**Calculated density, Poisson's ratio, elastic constant C12 and Young's modulus of crystals that contain antimony**

Table 1 lists the density, Poisson's ratio, elastic constant C12 and Young's modulus of 8 crystals that contain antimony, calculated at the PET-MAD-S 1.6 level with UPET.

| crystal | density (g/cm³) | Poisson's ratio | C12 (GPa) | Young's modulus (GPa) |
|---|---|---|---|---|
| Ca2SbCl (P3m1) | 2.887 | 0.39 | 19.3 | 18.33 |
| GaAlSb2 (P-4m2) | 4.830 | 0.27 | 20.3 | 68.43 |
| Al2GaSb2As (I-4m2) | 4.531 | 0.26 | 21.7 | 81.03 |
| LiSbS2 (R-3m) | 3.931 | 0.25 | 28.4 | 69.30 |
| AlGaIn4Sb6 (P3m1) | 5.391 | 0.29 | 31.8 | 57.88 |
| Ga8Sb3As2P3 (P3m1) | 5.039 | 0.25 | 39.6 | 94.59 |
| Cd2SbI (P4/mmm) | 6.763 | 0.34 | 48.8 | 37.22 |
| SbO2 (fluorite) | 6.954 | 0.31 | 99.8 | 228.41 |

Crystals with a higher density tend to have a higher elastic constant C12 as well. For GaAlSb2 and LiSbS2, the trend does not hold: the density is 4.830 g/cm³ for GaAlSb2 and 3.931 g/cm³ for LiSbS2, whereas the elastic constant C12 is 20.3 GPa and 28.4 GPa, respectively, so the elastic constant C12 of GaAlSb2 is lower. Of all entries, SbO2 has the highest density (6.954 g/cm³) and Ca2SbCl the lowest (2.887 g/cm³).